Using PBE+D3(BJ) as implemented in GPAW, the density and maximum atomic spin moment were computed for 12 crystals of space group P-6m2. The table summarizes these values.

| crystal | density (g/cm³) | max. spin moment of an atom (μB) |
|---|---|---|
| TiMoTe2S2 | 6.21 | 0.17 |
| NbFeAs2Cl2 | 5.71 | 0.29 |
| ReMo3S8 | 5.91 | 0.18 |
| VAsSe4 | 5.85 | 0.91 |
| V2SeS3 | 4.48 | 0.74 |
| NbV3Se4S4 | 5.17 | 0.82 |
| ReWMo2Se8 | 8.46 | 0.00 |
| V3ReSe4S4 | 6.03 | 0.81 |
| ReMo3Se4S4 | 6.88 | 0.41 |
| MoSbF | 7.23 | 1.68 |
| VAlTe4 | 6.51 | 0.89 |
| Ti3ReS8 | 4.53 | 0.14 |

The density ranges from 4.48 g/cm³ for V2SeS3 to 8.46 g/cm³ for ReWMo2Se8. Sorting the crystals by density reveals no consistent pattern in their maximum atomic spin moment. Although ReMo3S8 and VAsSe4 are almost equal in density, at 5.91 g/cm³ and 5.85 g/cm³, their maximum atomic spin moment differs markedly: 0.18 μB against 0.91 μB.